### Comparing crystals with the Heusler structure by Fermi velocity and volume per atom

This step of the workflow collects the Fermi velocity and volume per atom of 12 crystals with the Heusler structure, each calculated with WC using GPAW.

```
crystal	mean Fermi velocity (×10⁵ m/s)	volume per atom (Å³)
LiMg2Hg	11.1	19.069
LiMg2Zn	10.9	17.760
Li2CuBi	7.3	16.747
LiMg2Pd	8.3	16.678
Mg2ZnPd	11.2	16.260
ZrCu2Hg	5.6	15.787
GaPt2W	4.4	15.432
MnGaPt2	6.1	14.573
MgNi2Sn	6.5	14.176
LiAl2Cu	8.9	13.577
MgGaNi2	5.4	12.571
MnGaNi2	4.1	11.779
```

Of the crystals in the table, LiMg2Hg has the largest volume per atom, at 19.069 Å³, and MnGaNi2 has the smallest, at 11.779 Å³. In this table, a larger volume per atom mostly goes along with a higher Fermi velocity. This does not hold for ZrCu2Hg and LiAl2Cu. Although ZrCu2Hg has the larger volume per atom of the two (15.787 Å³ against 13.577 Å³), its Fermi velocity is lower, at 5.6 ×10⁵ m/s against 8.9 ×10⁵ m/s. If only the 3 crystals that contain nickel are considered, the mean volume per atom is 12.842 Å³. The remaining crystals give a mean of 16.209 Å³.